Defect formation energy and outward shift of the neighbours of sulfur vacancies in crystals that contain sulfur

Values of defect formation energy and outward shift of the neighbours were computed with MACE-MPA-0 in MACE 0.3.16 for 11 sulfur vacancies in crystals that contain sulfur. They are listed below.

| crystal | crystal structure | defect | defect formation energy (eV) | mean outward shift of neighbours (Å) |
|---|---|---|---|---|
| TeSO6 | R-3 | S vacancy, cell of 31 atoms | 9.1 | 0.022 |
| Co9S8 | Fm-3m | S vacancy (4-fold site), cell of 33 atoms | 3.1 | -0.243 |
| ZnHgS2 | R3m | S vacancy (next to 4 Zn), cell of 31 atoms | 3.5 | -0.006 |
| Al4SiGeS10 | Pmn2_1 | S vacancy (site 4 of 8), cell of 31 atoms | 0.8 | -0.054 |
| Cu6SeS5 | P3m1 | S vacancy (site 1 of 5), cell of 35 atoms | 1.3 | 0.396 |
| Al4FeHgS8 | F-43m | S vacancy (next to 3 Al and 1 Hg), cell of 27 atoms | 1.4 | -0.248 |
| B2TeS2 | – | S vacancy, sheet, cell of 34 atoms | 2.9 | 0.507 |
| Sn2SeS | R-3m | S vacancy, cell of 27 atoms | 1.1 | -0.102 |
| Cr4AlCuS8 | F-43m | S vacancy (next to 3 Cr and 1 Cu), cell of 27 atoms | 2.8 | 0.211 |
| MgZn4SeS4 | R3m | S vacancy (site 4 of 4), cell of 29 atoms | 3.8 | -0.245 |
| Sr2SeS | P4/nmm | S vacancy (site 1 of 2), cell of 31 atoms | 4.9 | 0.033 |

A clear trend of the outward shift of the neighbours with the defect formation energy is not found for these crystals. Averaged over the 3 crystals that contain aluminium, the defect formation energy is 1.7 eV, compared with 3.7 eV for the remaining crystals.